This update covers 11 sheets that contain silicon, with the electron affinity and mean nearest-neighbour distance of each calculated with r2SCAN in VASP 6.6.1.

```
crystal       electron affinity (eV)  mean nearest-neighbour distance (Å)
SiAs                             3.7                                2.357
Si5C3                            3.3                                1.851
Zn3SiPb2Cl18                     6.2                                2.399
ZnSiCl6                          3.5                                2.252
SiSn2S6                          5.2                                2.393
Mg3SiPb2Cl18                     6.3                                2.424
InSiS3                           4.2                                2.244
InSiTeS2                         4.3                                2.320
Hg3SiPb2Cl18                     6.2                                2.475
Cd3SiPb2Cl18                     6.2                                2.469
Zn3Si2PbCl18                     6.2                                2.324
```

- Where the mean nearest-neighbour distance is larger, the electron affinity is usually larger too.
- SiAs and InSiTeS2 go against this. The mean nearest-neighbour distance of SiAs is larger (2.357 Å versus 2.320 Å), but its electron affinity, 3.7 eV, is smaller than the 4.3 eV of InSiTeS2.
- The same happens with SiSn2S6 and Zn3Si2PbCl18. At 2.393 Å, SiSn2S6 has the larger mean nearest-neighbour distance (2.324 Å for Zn3Si2PbCl18), and still its electron affinity of 5.2 eV is smaller than the 6.2 eV found for Zn3Si2PbCl18.